## Crystals of four elements: density of states near the Fermi level and degree of spin polarisation near the Fermi level

This table gathers calculated density of states near the Fermi level and degree of spin polarisation near the Fermi level for 11 crystals of four elements. The calculations were done in Quantum ESPRESSO with r2SCAN. The geometries were not relaxed in this step, but earlier with PBE. The mean atomic mass simply follows from each formula and does not come from the calculations.

| crystal | DOS within 0.2 eV of the Fermi level (states/eV per atom) | degree of spin polarisation (%) | mean atomic mass (u) |
|---|---|---|---|
| K2CoAgF6 (Fm-3m) | 0.965 | 69 | 36 |
| Mn6PdRuN2 (P4/mmm) | 0.733 | 20 | 57 |
| MnFeCo3Pt3 (P4mm) | 0.679 | 57 | 109 |
| FeCoNiPt (Pmmm) | 0.594 | 46 | 92 |
| MnFe3Pd2Pt2 (P4mm) | 0.592 | 59 | 103 |
| Fe3NiPdPt (Pmm2) | 0.547 | 57 | 88 |
| Cu6PdRuN2 (P4/mmm) | 0.389 | 72 | 62 |
| K2FeAuH6 (P4/mmm) | 0.370 | 67 | 34 |
| Ba2TaRuO6 (Fm-3m) | 0.337 | 100 | 65 |
| K2FeCuH6 (P4/mmm) | 0.313 | 69 | 20 |
| Ba2TiRuO6 (Fm-3m) | 0.222 | 100 | 52 |

Taking only the 3 crystals that contain manganese, we get a mean degree of spin polarisation near the Fermi level of 45 %. The other crystals give 72 %. As a rule of thumb for this table, the density of states near the Fermi level is lower in crystals whose degree of spin polarisation near the Fermi level is higher. Not every pair fits. K2CoAgF6 has a degree of spin polarisation near the Fermi level of 69 % and Fe3NiPdPt one of 57 %, so the degree of spin polarisation near the Fermi level of K2CoAgF6 is higher, but the density of states near the Fermi level of K2CoAgF6 is higher: 0.965 states/eV per atom, compared with 0.547 states/eV per atom for Fe3NiPdPt. A calculation of this type does not establish that a crystal can be made, and some of the crystals considered here exist only on paper.